The table lists the surface energy and mean nearest-neighbour distance of 14 films with (001) faces, calculated with MACE-MPA-0 in MACE.

| crystal | crystal structure | film | surface energy (J/m²) | mean nearest-neighbour distance (Å) |
|---|---|---|---|---|
| GeO2(001) | Pa-3 | 7.1 Å | 1.16 | 1.8348 |
| MnAlGe(001) | P4/nmm | 5.8 Å | 1.40 | 2.6505 |
| PtBi2(001) | Pa-3 | 6.7 Å | 0.45 | 2.7502 |
| Co2NiCu2(001) | Immm | 18.6 Å | 2.79 | 2.4756 |
| Mg4ZnO5(001) | Immm | 14.9 Å | 1.98 | 2.0817 |
| Au(001) | I4/mmm | 8.6 Å | 1.07 | 2.8208 |
| CuPSe(001) | Pnma | 5.4 Å | 0.76 | 2.1925 |
| HfTiO4(001) | P2/c | 7.7 Å | 1.06 | 1.9636 |
| MnFe2(001) | I4/mmm | 5.3 Å | 2.81 | 2.4604 |
| IrRu(001) | Pmmn | 14.2 Å | 3.54 | 2.6414 |
| Sr(001) | fcc | 9.0 Å | 0.28 | 4.2634 |
| LaMg2Ni(001) | Cmcm | 8.2 Å | 0.99 | 2.7326 |
| LaNbO4(001) | I4_1/a | 5.9 Å | 0.65 | 1.9707 |
| Ru2Si(001) | Pnma | 7.4 Å | 2.33 | 2.4412 |

In this table, the surface energy and the mean nearest-neighbour distance show no clear relation. Among these crystals, the surface energy is highest for IrRu(001) (3.54 J/m²) and lowest for Sr(001) (0.28 J/m²).